## Table of elastic constant C44 and Fermi velocity for crystals of two elements

Each row gives elastic constant C44 and Fermi velocity for one of 10 crystals of two elements. The numbers were calculated with PW91, using SIESTA.

```
crystal             C44 (GPa)  mean Fermi velocity (×10⁵ m/s)
Ni3Si (Cu3Au type)      145.3                           1.624
TaAg3 (Cu3Au type)       53.9                           2.135
TaCo3 (Cu3Au type)      175.9                           2.490
FePd (CsCl type)         60.8                           2.786
TiAu (CsCl type)         63.8                           2.820
MnZn (CsCl type)        121.3                           3.433
Ta2Cu (P4/mmm)           44.4                           4.522
TaRu3 (Cu3Au type)      173.7                           4.724
YGa2 (P6/mmm)            52.2                           6.370
WN (WC type)            106.2                           6.980
```

The table shows no clear link between Fermi velocity and elastic constant C44. Of all entries, TaCo3 has the highest elastic constant C44, 175.9 GPa. Ta2Cu has the lowest one, 44.4 GPa.